### Computed work function, mean nearest-neighbour distance and surface energy for films with (001) faces

Here we report calculated work function, mean nearest-neighbour distance and surface energy for 6 films with (001) faces. All values come from r2SCAN calculations run in the unnamed plane-wave code.

```
crystal,crystal structure,film,work function (eV),mean nearest-neighbour distance (Å),surface energy (J/m²)
W(001),bcc,11.1 Å,4.069,2.68,4.364
NiGe(001),Pnma,11.5 Å,4.526,2.33,1.591
ThPd(001),Pnma,8.7 Å,3.025,2.89,1.447
Y(001),fcc,19.9 Å,2.688,3.54,0.996
SrSi2(001),P4_332,9.7 Å,3.585,2.64,0.940
La(001),fcc,15.4 Å,2.699,3.60,0.730
```

Broadly, where the mean nearest-neighbour distance is larger, the work function is smaller. W(001) and SrSi2(001) run against this pattern. W(001) has the larger mean nearest-neighbour distance (2.68 Å vs. 2.64 Å), and still its work function, 4.069 eV, is larger than the 3.585 eV found for SrSi2(001). NiGe(001) has the largest work function in the table, at 4.526 eV, and Y(001) has the smallest work function, at 2.688 eV.